The following table summarises the maximum zone-centre phonon frequency without LO shift and elastic constant C13 obtained so far for 10 crystals of space group P-3m1 that contain oxygen. Every value comes from a calculation with SevenNet-0, run in SevenNet.

| crystal | max. phonon at Γ, no LO shift (cm⁻¹) | C13 (GPa) |
|---|---|---|
| YTiAl2O6 | 671 | 147.92 |
| Ba3Ti2SnO9 | 715 | 87.68 |
| Sr3Hf2TaO9 | 712 | 121.82 |
| YbYAl2O6 | 764 | 122.54 |
| Nb4BCO2 | 642 | 226.61 |
| Hf2GeO6 | 596 | 169.70 |
| GaInCu2O4 | 719 | 107.64 |
| Nb2SnO6 | 715 | 88.80 |
| Zr2GeO6 | 586 | 163.29 |
| Na2GaCoO4 | 517 | 28.73 |

As far as this table shows, the maximum zone-centre phonon frequency without LO shift and the elastic constant C13 vary independently of each other. The highest maximum zone-centre phonon frequency without LO shift in the table belongs to YbYAl2O6 (764 cm⁻¹), and the lowest to Na2GaCoO4 (517 cm⁻¹).